This entry collects effective hole mass and density for 10 crystals that contain oxygen. The values come from PBEsol calculations carried out in the unnamed code.

```
crystal,structure,hole mass (mₑ),density (g/cm³)
TiZnNi3SiO8,R3m,1.56,5.40
SrMnTeO6,P312,3.69,5.06
YBiSbBrO4,I4/mmm,0.97,7.15
Cs3As5O9,P31m,1.70,4.04
La2Si2O7,P2_1/m,1.85,4.61
NbAsO4,Pnna,2.70,4.83
Ge3Sn9O16,C222,1.19,6.05
LiTaO3,R-3c,1.69,7.39
LaLuAl2O6,P4/mmm,0.80,7.52
Ti2SiGeO8,C2,2.05,2.19
```

- The effective hole mass ranges from 0.80 mₑ for LaLuAl2O6 to 3.69 mₑ for SrMnTeO6.
- Where the density is higher, the effective hole mass is usually smaller, although the relation is not strict.
- The tendency does not hold for SrMnTeO6 and Cs3As5O9. Although SrMnTeO6 has a higher density (5.06 g/cm³, against 4.04 g/cm³ for Cs3As5O9), its effective hole mass of 3.69 mₑ is larger than the 1.70 mₑ of Cs3As5O9.